Using GPAW with HSE06@PBE, we computed the maximum atomic spin moment and gap between filled and empty levels for a set of 13 point defects in crystals that contain sodium, listed in the table that follows. We took structures that had already been relaxed with PBE.

```
crystal    crystal structure                      defect  max. spin moment of an atom (μB)  gap between filled and empty levels (eV)
Na3Sb               P6_3/mmc  Pb-doped, cell of 24 atoms                               0.1                                      0.46
Cs2Na2TeS               P4mm  As-doped, cell of 24 atoms                               0.3                                      1.01
NaNO3                   R-3c  Hg-doped, cell of 40 atoms                               0.3                                      1.04
NaF                rock salt  Hg-doped, cell of 32 atoms                               0.4                                      1.13
Na2ZnSe2                Ibam                       25% N                               0.3                                      1.23
Na6BrCl5                Cmmm  Pb-doped, cell of 24 atoms                               0.2                                      1.38
NaSb3F10                P6_3  Pb-doped, cell of 28 atoms                               0.3                                      1.59
NaBiCl2F2               P4mm   S-doped, cell of 24 atoms                               0.4                                      1.70
Cs2NaYF6               Fm-3m                     8.33% S                               0.4                                      1.87
NaAgN2O4                  Cm                       25% C                               0.2                                      2.01
NaAuF4                I4/mcm  Sn-doped, cell of 24 atoms                               0.6                                      2.57
NaYF4                   R-3m                     6.25% O                               0.5                                      3.39
KNaGeF6                F-43m                     4.17% O                               0.5                                      3.87
```

There is a general tendency for a larger maximum atomic spin moment to come with a larger gap between filled and empty levels, with some exceptions. Not every crystal fits, though. NaAgN2O4 with 25% C has a gap between filled and empty levels of 2.01 eV against 1.13 eV for Hg-doped NaF, but its maximum atomic spin moment, at 0.2 μB, is smaller than the 0.4 μB of Hg-doped NaF. For the 7 entries that contain fluorine, the mean gap between filled and empty levels comes to 2.30 eV, while the remaining crystals average 1.19 eV.